Maximum gap near the Fermi level and distance to the site's neighbours for a set of bismuth-doped crystals

Here you find 11 bismuth-doped crystals. For each of them, the maximum gap near the Fermi level and distance to the site's neighbours were calculated with PBEsol in GPAW 26.7.0, and the table shows the results.

| crystal | crystal structure | defect | max. gap near the Fermi level (eV) | mean distance to neighbours (Å) |
|---|---|---|---|---|
| Si3N4 | P31c | Bi-doped, cell of 28 atoms | 1.91 | 2.121 |
| ZrSe2 | – | Bi-doped, sheet, cell of 36 atoms | 0.50 | 2.934 |
| Si9Ge | I-4 | Bi-doped, cell of 40 atoms | 0.35 | 2.652 |
| ZrHfTiSe6 | – | Bi-doped, sheet, cell of 36 atoms | 0.22 | 2.866 |
| HfTeF2 | P4/mmm | Bi-doped, cell of 32 atoms | 0.22 | 2.275 |
| Si2Ge3SnN8 | Pm | Bi-doped, cell of 28 atoms | 1.13 | 2.158 |
| Ga3AlAs4 | P3m1 | Bi-doped, cell of 32 atoms | 0.26 | 2.629 |
| SiSn3S8 | – | Bi-doped, sheet, cell of 24 atoms | 0.82 | 2.703 |
| Si9Sn | I-4m2 | Bi-doped, cell of 50 atoms | 0.23 | 2.642 |
| GaTe | – | Bi-doped, sheet, cell of 36 atoms | 1.26 | 2.669 |
| SnSb2Te4 | – | Bi-doped, sheet, cell of 28 atoms | 0.39 | 3.144 |

In this table, the distance to the site's neighbours and the maximum gap near the Fermi level show no clear relation. A close distance to the site's neighbours does not mean a close maximum gap near the Fermi level. For Bi-doped Si9Ge, the distance to the site's neighbours is 2.652 Å and the maximum gap near the Fermi level 0.35 eV, for Bi-doped GaTe the distance to the site's neighbours is 2.669 Å and the maximum gap near the Fermi level 1.26 eV.